## Mean nearest-neighbour distance, density and density of states near the Fermi level across crystals that contain tantalum

Below are 9 crystals that contain tantalum. The mean nearest-neighbour distance, density and density of states near the Fermi level in the table come from PBE calculations run in VASP.

\begin{tabular}{lrrr}
\hline
crystal & mean nearest-neighbour distance (Å) & density (g/cm³) & DOS within 0.2 eV of the Fermi level (states/eV per atom) \\
\hline
TaNb3N4 (P3m1) & 1.9823 & 8.1 & 0.28 \\
TaC (P3m1) & 2.0842 & 11.4 & 0.45 \\
Ti2Ta2NbC5 (R3m) & 2.2067 & 9.3 & 0.31 \\
Ta3WC4 (C2/m) & 2.2113 & 14.6 & 0.33 \\
TaNb3N4 (P-6m2) & 2.2117 & 10.0 & 0.20 \\
Ta2Nb2TeC2S (Pmm2) & 2.3956 & 10.1 & 0.40 \\
TiTaCo2 (Pmm2) & 2.5242 & 10.5 & 0.99 \\
TaNbMnCr3 (R3m) & 2.5716 & 9.8 & 1.39 \\
TaW2Mo2 (Fmm2) & 2.7401 & 15.0 & 0.46 \\
\hline
\end{tabular}

The density of states near the Fermi level ranges from 0.20 states/eV per atom for TaNb3N4 (P-6m2) up to 1.39 states/eV per atom for TaNbMnCr3. There is a tendency for the mean nearest-neighbour distance to be larger where the density of states near the Fermi level is higher. Compare TaC with TaNb3N4 (P-6m2): at 0.45 states/eV per atom against 0.20 states/eV per atom, the density of states near the Fermi level of TaC is higher, while its mean nearest-neighbour distance of 2.0842 Å is smaller than the 2.2117 Å of TaNb3N4 (P-6m2).